### Notes on maximum atomic spin moment, change in volume per atom and distance to the site's neighbours of sulfur-doped crystals that contain chlorine

I ran r2SCAN calculations in VASP for 19 sulfur-doped crystals that contain chlorine and collected their maximum atomic spin moment, change in volume per atom and distance to the site's neighbours in the table below.

| crystal | crystal structure | defect | max. spin moment of an atom (μB) | change in volume (%) | mean distance to neighbours (Å) |
|---|---|---|---|---|---|
| MnH4Cl2O2 | C2/m | S-doped, cell of 36 atoms | 4.548 | -1.72 | 2.198 |
| KFeCl4 | P2_1/c | S-doped, cell of 24 atoms | 3.905 | -0.72 | 2.153 |
| MgZn3Cl8 | P1 | S-doped, cell of 24 atoms | 0.549 | -0.86 | 2.280 |
| CsCl | rock salt | S-doped, cell of 32 atoms | 0.523 | 0.33 | 3.543 |
| PbClF | P4/nmm | S-doped, cell of 24 atoms | 0.521 | 0.38 | 3.305 |
| CsMgCl3 | P6_3/mmc | S-doped, cell of 30 atoms | 0.519 | 0.49 | 2.531 |
| K2BrCl | R-3m | S-doped, cell of 28 atoms | 0.517 | 0.70 | 3.246 |
| SrClF | P4/nmm | S-doped, cell of 24 atoms | 0.515 | 0.80 | 3.280 |
| BaClF | P4/nmm | S-doped, cell of 24 atoms | 0.515 | 0.61 | 3.290 |
| NaCl | rock salt | S-doped, cell of 32 atoms | 0.502 | 0.73 | 2.837 |
| KCl | CsCl type | S-doped, cell of 32 atoms | 0.495 | 0.61 | 3.295 |
| Li3BrCl2 | Immm | S-doped, cell of 30 atoms | 0.480 | -0.94 | 2.613 |
| SrCl2 | fluorite | S-doped, cell of 24 atoms | 0.468 | 0.39 | 3.049 |
| CdHClO | P6_3mc | S-doped, cell of 32 atoms | 0.453 | 0.29 | 2.716 |
| YBi2ClO4 | P4/mmm | S-doped, cell of 32 atoms | 0.360 | -0.67 | 3.572 |
| Mg4AsBr3Cl2 | P-62m | S-doped, cell of 30 atoms | 0.313 | 0.50 | 2.394 |
| Na4AgCl5 | Immm | S-doped, cell of 30 atoms | 0.229 | -0.69 | 2.684 |
| CsClO3 | R3m | S-doped, cell of 35 atoms | 0.223 | 0.17 | 1.476 |
| Na6BrClO2 | Fm-3m | S-doped, cell of 40 atoms | 0.116 | -0.22 | 3.064 |

The change in volume per atom and the maximum atomic spin moment do not appear to be related in any clear way here.